Each of the 13 point defects in crystals that contain silicon below appears with its distance to the site's neighbours, gap between filled and empty levels and change in volume per atom, computed with HSE06 in the unnamed plane-wave code.

```json
[
  {"crystal": "Si2N2O", "crystal structure": "Cmc2_1", "defect": "Se-doped, cell of 60 atoms", "mean distance to neighbours (Å)": 2.212, "gap between filled and empty levels (eV)": 5.97, "change in volume (%)": 1.09},
  {"crystal": "SiO2", "crystal structure": "rutile", "defect": "12.5% Se", "mean distance to neighbours (Å)": 1.951, "gap between filled and empty levels (eV)": 4.29, "change in volume (%)": 5.83},
  {"crystal": "SiS2", "crystal structure": "I-42d", "defect": "Ge-doped, cell of 48 atoms", "mean distance to neighbours (Å)": 2.225, "gap between filled and empty levels (eV)": 4.12, "change in volume (%)": 0.57},
  {"crystal": "HfSiO4", "crystal structure": "I4_1/amd", "defect": "W-doped, cell of 48 atoms", "mean distance to neighbours (Å)": 1.866, "gap between filled and empty levels (eV)": 2.29, "change in volume (%)": 2.29},
  {"crystal": "SiN2", "crystal structure": "Pa-3", "defect": "Rh-doped, cell of 48 atoms", "mean distance to neighbours (Å)": 1.982, "gap between filled and empty levels (eV)": 1.00, "change in volume (%)": 1.73},
  {"crystal": "SiC", "crystal structure": "P6_3mc", "defect": "4.17% Mo", "mean distance to neighbours (Å)": 2.018, "gap between filled and empty levels (eV)": 0.93, "change in volume (%)": 1.53},
  {"crystal": "Ca3SiO", "crystal structure": "Imma", "defect": "12.5% S", "mean distance to neighbours (Å)": 2.590, "gap between filled and empty levels (eV)": 0.80, "change in volume (%)": 4.41},
  {"crystal": "AlSiP3", "crystal structure": "Pnma", "defect": "Sb-doped, cell of 40 atoms", "mean distance to neighbours (Å)": 2.515, "gap between filled and empty levels (eV)": 0.70, "change in volume (%)": 1.56},
  {"crystal": "WSi2", "crystal structure": "P6_222", "defect": "2.78% Sn", "mean distance to neighbours (Å)": 2.697, "gap between filled and empty levels (eV)": 0.38, "change in volume (%)": 1.25},
  {"crystal": "CdSiP2", "crystal structure": "I-42d", "defect": "Bi-doped, cell of 40 atoms", "mean distance to neighbours (Å)": 2.760, "gap between filled and empty levels (eV)": 0.11, "change in volume (%)": 1.29},
  {"crystal": "Si", "crystal structure": "Cmcm", "defect": "S-doped, cell of 60 atoms", "mean distance to neighbours (Å)": 2.448, "gap between filled and empty levels (eV)": 0.08, "change in volume (%)": 0.06},
  {"crystal": "Cu2HgSiTe4", "crystal structure": "I-42m", "defect": "As-doped, cell of 32 atoms", "mean distance to neighbours (Å)": 2.425, "gap between filled and empty levels (eV)": 0.00, "change in volume (%)": -1.61},
  {"crystal": "Sr3SiO", "crystal structure": "Pnma", "defect": "P-doped, cell of 40 atoms", "mean distance to neighbours (Å)": 2.800, "gap between filled and empty levels (eV)": 0.00, "change in volume (%)": 4.74}
]
```

There is a tendency for the gap between filled and empty levels to be smaller where the distance to the site's neighbours is larger. Compared with As-doped Cu2HgSiTe4, WSi2 with 2.78% Sn has the larger distance to the site's neighbours (2.697 Å against 2.425 Å), but its gap between filled and empty levels, 0.38 eV, is larger than the 0.00 eV of As-doped Cu2HgSiTe4. Likewise, the pair of Se-doped Si2N2O and W-doped HfSiO4 does not follow the pattern, since Se-doped Si2N2O has the larger distance to the site's neighbours (2.212 Å against 1.866 Å) while its gap between filled and empty levels (5.97 eV) is larger than that of W-doped HfSiO4 (2.29 eV). For SiO2 with 12.5% Se and Rh-doped SiN2, the distance to the site's neighbours is nearly identical (1.951 Å, 1.982 Å), while the gap between filled and empty levels is 4.29 eV and 1.00 eV respectively. A mean gap between filled and empty levels of 2.67 eV holds for the 5 crystals that contain oxygen, against 0.92 eV for all others.